Listed are 9 crystals of space group R3 and their minimum direct gap and effective hole mass. The calculations used mBJ and were carried out in VASP. Relaxation of the structures was done earlier, using r2SCAN.

| crystal | minimum direct gap (eV) | hole mass (mₑ) |
|---|---|---|
| LaLuScAlO6 | 4.48 | 2.03 |
| Hf3Si3N8 | 3.92 | 2.09 |
| AlGa5N6 | 3.43 | 0.62 |
| Ga5BN6 | 3.43 | 0.64 |
| ScGa5N6 | 3.39 | 0.74 |
| Ga5InN6 | 2.51 | 0.54 |
| MgCdWGeO6 | 2.23 | 1.81 |
| ZrSi5Ge2C4 | 1.23 | 0.45 |
| Si5Ge2SnC4 | 1.17 | 0.43 |

Among these crystals, LaLuScAlO6 has the largest minimum direct gap (4.48 eV) and Si5Ge2SnC4 the smallest minimum direct gap (1.17 eV). Crystals with a larger effective hole mass tend to have a larger minimum direct gap as well. Not every crystal fits. MgCdWGeO6 has the larger effective hole mass (1.81 mₑ, against 0.62 mₑ for AlGa5N6) but the smaller minimum direct gap (2.23 eV, against 3.43 eV).